**Defect formation energy, maximum shift of a host atom and density of states near the Fermi level across point defects in crystals that contain tantalum**

This table holds calculated values of the defect formation energy, maximum shift of a host atom and density of states near the Fermi level for 9 point defects in crystals that contain tantalum. The calculations were done in Quantum ESPRESSO at the PBE level.

| crystal | crystal structure | defect | defect formation energy (eV) | max. shift of a host atom (Å) | DOS within 0.4 eV of the Fermi level (states/eV per atom) |
|---|---|---|---|---|---|
| TaNbN2 | P31m | Nb vacancy (6-fold site), cell of 35 atoms | 3.84 | 0.11 | 0.2 |
| TiTa2Nb2C5 | Cm | Nb vacancy (site 2 of 2), cell of 29 atoms | 4.67 | 0.11 | 0.3 |
| HfTa3C4 | Pm-3m | C vacancy (next to 2 Hf and 4 Ta), cell of 31 atoms | 0.75 | 0.12 | 0.3 |
| Ta3B2 | P4/mbm | Ta vacancy (12-fold site), cell of 29 atoms | 2.10 | 0.07 | 0.3 |
| HfTa2NbC3 | R3m | Ta vacancy (6-fold site), cell of 27 atoms | 5.39 | 0.09 | 0.4 |
| Ta2Nb2CN3 | P3m1 | N vacancy (site 1 of 3), cell of 31 atoms | 2.89 | 0.05 | 0.4 |
| TaW2N3 | P-6m2 | N interstitial, cell of 25 atoms | 3.43 | 0.34 | 0.4 |
| TaMoN2 | P-3m1 | N vacancy, cell of 35 atoms | 2.46 | 0.02 | 0.4 |
| Ta5Si3 | P6_3/mcm | Si-on-Ta antisite (8-fold site), cell of 32 atoms | 2.90 | 0.14 | 0.6 |

If we compare the maximum shift of a host atom with the defect formation energy, no consistent pattern appears for these crystals. Among these crystals, the N interstitial in TaW2N3 has the largest maximum shift of a host atom, at 0.34 Å, and the N vacancy in TaMoN2 the smallest maximum shift of a host atom, at 0.02 Å.

The defects are neutral, and their energies refer to atoms exchanged with the pure elements.